The table below gives the mean nearest-neighbour distance, band gap, density and formation energy of 10 crystals that contain magnesium, as calculated with revPBE+D3(BJ) in VASP 6.6.1. The band gaps given here were obtained with revPBE+D3(BJ), which usually gives smaller values than measurement.

```
crystal   structure  mean nearest-neighbour distance (Å)  band gap (eV)  density (g/cm³)  formation energy (eV/atom)
SrMg2F6       P-3m1                                2.125           6.13             3.73                      -3.478
MgZnO2         R-3m                                2.109           2.67             5.29                      -2.060
MgZnO2         P3m1                                1.978           1.86             4.22                      -2.014
MgZnO2       Pmn2_1                                1.975           1.78             4.22                      -2.011
MgZn5O6        P3m1                                1.985           1.06             5.11                      -1.565
MgAgAuSn      F-43m                                2.889           0.00            10.01                      -0.259
MgAgHgSn      F-43m                                3.000           0.00             9.02                      -0.046
MgZnAgSn      F-43m                                2.902           0.00             6.98                      -0.012
MgCdAgSn      F-43m                                2.995           0.00             7.29                      -0.004
MgInAgSn      F-43m                                3.052           0.00             6.94                       0.007
```

A tendency can be seen for the band gap to be smaller where the formation energy is higher. A mean band gap of 0.00 eV is found for the 5 crystals that contain tin, compared with 2.70 eV for the rest.